Calculated formation energy, density and band gap for crystals that contain oxygen

Here are 10 crystals that contain oxygen with their formation energy, density and band gap. The values come from r2SCAN+rVV10 calculations run in the unnamed code. The mean atomic mass isn't a calculated result. It follows directly from the formula.

<table>
<tr><th>crystal</th><th>formation energy (eV/atom)</th><th>mean atomic mass (u)</th><th>density (g/cm³)</th><th>band gap (eV)</th></tr>
<tr><td>Zr3O (P6_322)</td><td>-1.5617</td><td>72.4</td><td>6.7</td><td>0.00</td></tr>
<tr><td>LuPO4 (I4_1/amd)</td><td>-3.3237</td><td>45.0</td><td>6.6</td><td>6.87</td></tr>
<tr><td>Cu2O (Pn-3m)</td><td>-0.4867</td><td>47.7</td><td>6.3</td><td>0.81</td></tr>
<tr><td>RbKNb2O6 (I4mm)</td><td>-2.7944</td><td>40.6</td><td>5.1</td><td>1.97</td></tr>
<tr><td>ScPO4 (I4_1/amd)</td><td>-3.2313</td><td>23.3</td><td>3.7</td><td>5.24</td></tr>
<tr><td>Cu2O (Cmcm)</td><td>-0.3913</td><td>47.7</td><td>6.2</td><td>0.71</td></tr>
<tr><td>Zn3Sn5O8 (P4mm)</td><td>-1.3247</td><td>57.4</td><td>5.8</td><td>1.29</td></tr>
<tr><td>CuSn3O4 (Amm2)</td><td>-1.1840</td><td>60.5</td><td>5.9</td><td>0.00</td></tr>
<tr><td>MgSn3O4 (Amm2)</td><td>-1.6932</td><td>55.6</td><td>5.4</td><td>1.10</td></tr>
<tr><td>Cu2O (Fd-3m)</td><td>-0.2069</td><td>47.7</td><td>3.3</td><td>1.25</td></tr>
</table>

Averaged over the 4 crystals that contain copper, the band gap is 0.69 eV, compared with 2.75 eV for the others. Crystals with a larger band gap mostly have a lower mean atomic mass, though not in every case. Zn3Sn5O8 doesn't fit that tendency. Its band gap is larger than that of Cu2O (Pn-3m) (1.29 eV against 0.81 eV), yet its mean atomic mass is higher (57.4 u against 47.7 u). MgSn3O4 and Cu2O (Cmcm) are another exception: MgSn3O4 has the larger band gap (1.10 eV against 0.71 eV), but its mean atomic mass is higher (55.6 u against 47.7 u).